Results for point defects in crystals that contain silicon: distance to the site's neighbours, change in volume per atom and substitution energy

The table lists the distance to the site's neighbours, change in volume per atom and substitution energy of 19 point defects in crystals that contain silicon, all calculated with PBEsol in VASP.

```
crystal    crystal structure                                                               defect  mean distance to neighbours (Å)  change in volume (%)  substitution energy (eV)
SiO2                  P6_322                                            H-doped, cell of 36 atoms                             1.79                   1.3                       6.6
Si4GeSnN8                 Pm                                           Ga-doped, cell of 28 atoms                             1.87                   2.3                       3.7
HfSiSn2O8               Cmm2                                           Ge-doped, cell of 48 atoms                             1.95                  -1.4                       0.4
SiGeO4                  Cmmm                                           Ag-doped, cell of 24 atoms                             2.01                   5.5                       9.9
Si3Ge3N8                 P-6                                           Bi-doped, cell of 28 atoms                             2.14                   4.1                       5.1
Si3N4                   P31c                                           Ce-doped, cell of 28 atoms                             2.16                   4.9                       2.7
Si2GeSnC2               P3m1                                           Ga-doped, cell of 24 atoms                             2.31                  -0.8                      -0.1
VCoSi                  I-4m2    Ta-doped, −1% biaxial strain in the (001) plane, cell of 24 atoms                             2.37                   1.0                       0.1
NiSi2                   Immm    Zn-doped, +2% biaxial strain in the (110) plane, cell of 24 atoms                             2.42                  -0.1                      -0.1
SrSi2                 P4_132                                           Ge-doped, cell of 24 atoms                             2.45                   0.6                      -0.1
LaCu2Si2              I4/mmm                                           As-doped, cell of 25 atoms                             2.51                   0.6                      -0.3
SnGeSiC               P6_3mc                                           In-doped, cell of 32 atoms                             2.53                   1.5                       1.3
Si3Ge                 Pmc2_1                                           In-doped, cell of 32 atoms                             2.54                   1.3                       1.1
Mo5SiB2               I4/mcm                                           Ga-doped, cell of 32 atoms                             2.62                   0.5                       1.1
W3Si5Ge                   Cm                                           Al-doped, cell of 27 atoms                             2.65                   0.5                       0.2
NbSi2                 I4/mmm                                           Re-doped, cell of 27 atoms                             2.65                  -1.5                      -0.2
SiSn                    P3m1                                           Sb-doped, cell of 24 atoms                             2.69                   0.4                       0.7
ZrSiS                 P4/nmm  Hf-doped, −2.4% biaxial strain in the (001) plane, cell of 24 atoms                             2.70                  -0.2                       0.2
Si6Ge7Sn                  R3                                           Bi-doped, cell of 42 atoms                             2.71                   1.5                       1.5
```

Crystals with a higher substitution energy mostly have a larger change in volume per atom as well. Ge-doped HfSiSn2O8 and As-doped LaCu2Si2 go against this tendency. Ge-doped HfSiSn2O8 has the higher substitution energy (0.4 eV against -0.3 eV), yet its change in volume per atom, -1.4 %, is smaller than that of As-doped LaCu2Si2, 0.6 %. Among the 3 crystals that contain nitrogen, the change in volume per atom averages 3.8 %. Outside this group the average is 0.7 %.